# Calculated change in volume per atom and distance to the site's neighbours of copper-doped crystals that contain sulfur

The table brings together 12 copper-doped crystals that contain sulfur and their change in volume per atom and distance to the site's neighbours, every figure the result of a calculation with PBEsol, run in the unnamed code.

\begin{tabular}{lrrrr}
\hline
crystal & crystal structure & defect & change in volume (\%) & mean distance to neighbours (Å) \\
\hline
Pb7Te2S5 & C2/m & Cu-doped, cell of 28 atoms & -2.296 & 2.7732 \\
SnPb5Se2S4 & Cm & Cu-doped, cell of 36 atoms & -1.753 & 2.7445 \\
Cd3Hg3Te5S & Cm & Cu-doped, cell of 36 atoms & -2.262 & 2.5056 \\
CdHgTeS & R3m & Cu-doped, cell of 28 atoms & -2.702 & 2.4500 \\
InCdSbS & R3m & Cu-doped, cell of 28 atoms & -3.316 & 2.4222 \\
Zn3CdSe2S2 & Cm & Cu-doped, +2.4\% biaxial strain in the (11-20) plane, cell of 32 atoms & -1.008 & 2.4002 \\
PdS & P4\_2/m & Cu-doped, cell of 32 atoms & -0.280 & 2.2968 \\
CdS & R3m & Cu-doped, −0.75\% biaxial strain in the (111) plane, cell of 32 atoms & -1.532 & 2.2861 \\
Zn4SeS3 & R3m & Cu-doped, cell of 32 atoms & -0.845 & 2.2828 \\
MgHgS2 & Cm & Cu-doped, cell of 32 atoms & -1.713 & 2.2782 \\
Ni3S4 & Fd-3m & Cu-doped, cell of 28 atoms & 1.083 & 2.2206 \\
Zr2HfSnS2O6 & Fmm2 & Cu-doped, cell of 24 atoms & 7.065 & 2.1448 \\
\hline
\end{tabular}

A larger change in volume per atom tends to go with a smaller distance to the site's neighbours in this table. The comparison of Cu-doped SnPb5Se2S4 with Cu-doped InCdSbS goes against the trend. With -1.753 % to -3.316 %, Cu-doped SnPb5Se2S4 has the larger change in volume per atom, but with 2.7445 Å to 2.4222 Å, its distance to the site's neighbours is the larger of the two. A further exception comes from Cu-doped PdS and Cu-doped MgHgS2. The change in volume per atom of Cu-doped PdS is larger, -0.280 % compared with -1.713 %, but its distance to the site's neighbours of 2.2968 Å is larger than the 2.2782 Å found for Cu-doped MgHgS2. The 3 crystals that contain tellurium have a mean distance to the site's neighbours of 2.5763 Å, against 2.3418 Å for the rest. For distance to the site's neighbours, Cu-doped Pb7Te2S5 sits at the upper end of the table with 2.7732 Å and Cu-doped Zr2HfSnS2O6 at the lower end with 2.1448 Å.